Listed here are 8 cadmium-doped crystals together with their change in volume per atom and distance to the site's neighbours, each obtained from an r2SCAN calculation in VASP.

| crystal | crystal structure | defect | change in volume (%) | mean distance to neighbours (Å) |
|---|---|---|---|---|
| SiC | P6_3mc | Cd-doped, cell of 32 atoms | 3.11 | 2.166 |
| InN | zinc blende | Cd-doped, cell of 32 atoms | 0.32 | 2.250 |
| Sc2AlInN4 | I-4m2 | Cd-doped, cell of 32 atoms | 0.86 | 2.379 |
| BaAgAs | P6_3/mmc | Cd-doped, cell of 24 atoms | 1.23 | 2.696 |
| InP | rock salt | Cd-doped, cell of 32 atoms | −0.05 | 2.783 |
| Mo | bcc | Cd-doped, cell of 32 atoms | 0.61 | 2.815 |
| In7Pd3 | Im-3m | Cd-doped, cell of 40 atoms | −0.20 | 2.820 |
| Ca3PbO | Pm-3m | Cd-doped, cell of 40 atoms | 0.12 | 3.426 |

The largest distance to the site's neighbours in the set belongs to Cd-doped Ca3PbO (3.426 Å), and the smallest belongs to Cd-doped SiC (2.166 Å). On the whole, the change in volume per atom runs against the distance to the site's neighbours. Where the distance to the site's neighbours is larger, the change in volume per atom is usually smaller. Compare Cd-doped BaAgAs with Cd-doped InN. The former has the larger distance to the site's neighbours, 2.696 Å against 2.250 Å, but its change in volume per atom is larger, 1.23 % against 0.32 %.